## Sheets that contain chlorine compared by ionisation energy and net spin moment per atom

Calculations with rev-vdW-DF2, run in VASP 6.6.1, provide the ionisation energy and net spin moment per atom of the 13 sheets that contain chlorine in the table below.

| crystal | form | ionisation energy (eV) | net moment per atom (μB) |
|---|---|---|---|
| CrCl3 | single layer | 6.77 | 0.750 |
| CuCl2 | single layer | 6.71 | 0.319 |
| CdCoCl4 | 2 layers | 6.64 | 0.500 |
| NiCl2 | 4 layers | 6.64 | 0.667 |
| MnSnCl6 | single layer | 6.57 | 0.625 |
| MnCdCl4 | single layer | 6.56 | 0.833 |
| MnCl2 | single layer | 6.42 | 1.667 |
| CoCl2 | 4 layers | 6.38 | 1.000 |
| Ag2ReCl6 | 2 layers | 6.34 | 0.333 |
| MnNi2Cl6 | single layer | 6.28 | 1.000 |
| MoCl3 | 2 layers | 5.46 | 0.250 |
| TiCrCl6 | single layer | 5.43 | 0.500 |
| CoAs2PCl2 | single layer | 5.20 | 0.167 |

The net spin moment per atom ranges from 0.167 μB for CoAs2PCl2 to 1.667 μB for MnCl2. In this table, the ionisation energy and the net spin moment per atom show no clear relation.